The following table contains calculated values of the formation energy and mean nearest-neighbour distance for 14 crystals that contain tellurium. The calculations were carried out in the unnamed plane-wave code with PBE+D3(BJ).

```
crystal                formation energy (eV/atom)  mean nearest-neighbour distance (Å)
ZrTeSe (C2/m)                              -1.111                                 2.75
W2Te3Se (P-6m2)                            -0.169                                 2.68
BiSbTe3 (P2/m)                             -0.176                                 3.05
Bi4Te3O3 (C2)                              -0.522                                 2.44
Bi3AsTe3Se3 (R3m)                          -0.253                                 2.93
Ti4TeSe3S4 (P3m1)                          -1.234                                 2.46
Ti4Te3SeS4 (P3m1)                          -1.139                                 2.50
ZrSi2Te8C (P3m1)                            0.693                                 2.41
Al4In4Te2Se3S3 (P3m1)                      -0.510                                 2.56
ScInTe3 (P3m1)                             -0.513                                 2.80
Sn2TeS3 (Pm)                               -0.395                                 2.65
NbW3Te4S4 (Pm)                             -0.502                                 2.54
Ga3TlGe4Te4 (Cm)                           -0.139                                 2.55
Sn2TeSe2S (P3m1)                           -0.175                                 2.77
```

No consistent connection is found between the mean nearest-neighbour distance and the formation energy of the crystals listed. The mean formation energy is -0.656 eV/atom among the 7 crystals that contain selenium and -0.222 eV/atom among those that do not.